### Crystals of four elements: computed longitudinal speed of sound, volume per atom, Poisson's ratio and Debye temperature

The table lists 15 crystals of four elements. For each, it gives the longitudinal speed of sound, volume per atom, Poisson's ratio and Debye temperature. The values were calculated with PET-MAD-S 1.6 in UPET.

| crystal | structure | longitudinal speed of sound (km/s) | volume per atom (Å³) | Poisson's ratio | elastic Debye temperature (K) |
|---|---|---|---|---|---|
| Mg2SiGeN4 | Pc | 8.90 | 11.18 | 0.247 | 762 |
| Zr3TaSi3Ge | Pm | 5.94 | 17.19 | 0.246 | 441 |
| BeAg2GeS4 | I-4 | 4.58 | 19.81 | 0.345 | 276 |
| Mg2Zn2TeSe3 | P3m1 | 4.17 | 26.07 | 0.316 | 243 |
| GaInCdS4 | Ama2 | 3.88 | 24.80 | 0.289 | 241 |
| Th3AlGa2Rh3 | Amm2 | 3.93 | 20.40 | 0.343 | 235 |
| Cd5TeSe2S2 | I4mm | 3.76 | 23.16 | 0.301 | 234 |
| MgZnTeSe | Pmm2 | 4.05 | 27.61 | 0.311 | 233 |
| CsTiTlF6 | P3m1 | 2.87 | 17.19 | 0.301 | 197 |
| ZnCdSn6Te8 | I4/mmm | 3.25 | 30.85 | 0.274 | 192 |
| Pb6Te2SeS3 | C2/m | 3.20 | 29.90 | 0.287 | 187 |
| CsRbSCl6 | P4_2/mmc | 2.81 | 28.84 | 0.242 | 176 |
| Cu2HgGeTe4 | Ama2 | 3.22 | 29.04 | 0.351 | 168 |
| Pb8Te4Se3S | I4/mmm | 2.87 | 32.22 | 0.292 | 162 |
| MgHg5Se3S3 | P3m1 | 3.16 | 27.34 | 0.373 | 159 |

A higher Debye temperature generally went with a higher longitudinal speed of sound. This was a tendency, not a strict rule. An exception appeared with CsTiTlF6. Its Debye temperature of 197 K exceeded the 168 K of Cu2HgGeTe4. Its longitudinal speed of sound of 2.87 km/s was nonetheless lower than that of Cu2HgGeTe4, which was 3.22 km/s. The mean Debye temperature was 412 K for the 4 crystals that contain germanium. It was 205 K for all other crystals.